**Crystals of space group Pm that contain silicon: mean nearest-neighbour distance and lattice parameter c**

The following values are calculated, not measured: mean nearest-neighbour distance and lattice parameter c for 19 crystals of space group Pm that contain silicon, obtained with revPBE in SIESTA 5.4.2.

| crystal | mean nearest-neighbour distance (Å) | c (Å) |
|---|---|---|
| Co3PtSi3Ge | 2.33 | 6.0594 |
| Si2GeN4 | 1.78 | 7.8769 |
| ZrTi2CoSi4 | 2.45 | 6.8642 |
| Ni3PtSi4 | 2.34 | 5.8014 |
| ZrTi2PtSi4 | 2.50 | 6.9972 |
| Ni2AuPtSi4 | 2.40 | 5.9712 |
| Ni2PtRuSi4 | 2.37 | 6.1429 |
| Ni2PtIrSi4 | 2.38 | 5.9223 |
| ZrSi4GeN8 | 1.79 | 8.0408 |
| Co3PdSi4 | 2.31 | 6.0719 |
| Ni2Pt2Si3Ge | 2.41 | 5.9318 |
| NiIr3Si4 | 2.41 | 6.1611 |
| Co3PdSi2Ge2 | 2.34 | 6.2156 |
| ZrTi2PdSi4 | 2.50 | 7.0318 |
| ZrSi2N4 | 1.81 | 7.9060 |
| ZrTi3Si2Ge2 | 2.57 | 7.3613 |
| ZrTi2NiSi4 | 2.45 | 6.9392 |
| ZrV3Si2Ge2 | 2.52 | 7.0640 |
| Pt2Ir2Si3Ge | 2.44 | 6.1677 |

The lattice parameter c does not follow the mean nearest-neighbour distance in any recognisable pattern here.